The table below lists mean nearest-neighbour distance, minimum direct gap and density for 7 elemental crystals, all calculated with LDA in SIESTA 5.4.2.

\begin{tabular}{lrrrr}
\hline
crystal & structure & mean nearest-neighbour distance (Å) & minimum direct gap (eV) & density (g/cm³) \\
\hline
C & diamond & 1.54 & 5.644 & 3.58 \\
Si & Cmcm & 2.34 & 0.515 & 2.17 \\
Si & I-43m & 2.34 & 1.344 & 2.13 \\
Si & diamond & 2.35 & 2.538 & 2.35 \\
Ge & P4\_2/mnm & 2.46 & 0.862 & 4.66 \\
Ge & P4\_32\_12 & 2.48 & 0.430 & 5.93 \\
Se & P3\_121 & 2.51 & 0.175 & 5.57 \\
\hline
\end{tabular}

At one end of the mean nearest-neighbour distance range we find Se with 2.51 Å, and at the other end C with 1.54 Å. As a rule, crystals with a larger mean nearest-neighbour distance here have a smaller minimum direct gap, though not every pair follows it. The tendency does not hold for Si (diamond) compared with Si (Cmcm). Although the mean nearest-neighbour distance of Si (diamond) is larger, at 2.35 Å against 2.34 Å, its minimum direct gap of 2.538 eV is larger than the 0.515 eV of Si (Cmcm).